# Work function and density of states near the Fermi level across films with (010) faces that contain silicon

The table below lists the work function and density of states near the Fermi level of 8 films with (010) faces that contain silicon, all calculated with PBEsol in VASP. Before these calculations, the structures had been relaxed with a different method, PBE.

```
crystal	crystal structure	film	work function (eV)	DOS within 0.2 eV of the Fermi level (states/eV per atom)
CoNiSiGe(010)	Pmn2_1	10.7 Å	4.772	0.793
TiVSi4(010)	P2/c	16.9 Å	3.904	0.644
Ti2AlPt2Si3(010)	–	9 Å, Al at the surface	4.567	0.618
NbWSi2Ge2(010)	Amm2	9.4 Å	4.286	0.584
PtSi(010)	–	7 Å, Pt at the surface	4.954	0.380
Si3Ge4Sn2C(010)	Imm2	7.9 Å	4.732	0.367
Si3Sn3Se2O10(010)	–	10 Å, Se at the surface	5.254	0.151
Si3Sn3S2O10(010)	–	10 Å, S at the surface	5.510	0.089
```

There is a general tendency for the density of states near the Fermi level to be lower when the work function is larger, but it is a tendency, not a strict rule. Compare CoNiSiGe(010) with NbWSi2Ge2(010). Although CoNiSiGe(010) has the larger work function, 4.772 eV against 4.286 eV, its density of states near the Fermi level of 0.793 states/eV per atom is higher than that of NbWSi2Ge2(010), 0.584 states/eV per atom. The work function ranges from 3.904 eV for TiVSi4(010) up to 5.510 eV for Si3Sn3S2O10(010).